**Reading a table of change in volume per atom and distance to the site's neighbours for oxygen-doped crystals that contain nitrogen**

We calculated the change in volume per atom and distance to the site's neighbours of 9 oxygen-doped crystals that contain nitrogen with PET-OMat-S, running the calculations in UPET. The table gathers the results.

| crystal | crystal structure | defect | change in volume (%) | mean distance to neighbours (Å) |
|---|---|---|---|---|
| Ga2AsN | P3m1 | O-doped, cell of 32 atoms | -5.1 | 2.08 |
| AlN | rock salt | O-doped, cell of 54 atoms | -0.4 | 2.09 |
| YSc2N3 | Pmmm | O-doped, cell of 24 atoms | -0.2 | 2.39 |
| Y2GaN3 | P3m1 | O-doped, cell of 24 atoms | -0.1 | 2.27 |
| Si3N4 | P6_3/m | O-doped, cell of 42 atoms | 0.0 | 1.81 |
| ZrHfN2 | P4/nmm | O-doped, cell of 32 atoms | 0.1 | 2.35 |
| SiGe5N8 | I-4 | O-doped, cell of 28 atoms | 0.2 | 1.93 |
| GaIn3N4 | P3m1 | O-doped, cell of 32 atoms | 0.3 | 2.17 |
| GaAl3N4 | P3m1 | O-doped, +3% biaxial strain in the (0001) plane, cell of 32 atoms | 0.7 | 2.04 |

Knowing the distance to the site's neighbours of a crystal in this table tells you little about its change in volume per atom. A close match in distance to the site's neighbours does not mean a close match in change in volume per atom. With 2.08 Å and 2.09 Å, O-doped Ga2AsN and O-doped AlN are nearly equal in distance to the site's neighbours, yet their change in volume per atom is -5.1 % and -0.4 %. The largest distance to the site's neighbours belongs to O-doped YSc2N3 (2.39 Å), the smallest to O-doped Si3N4 (1.81 Å).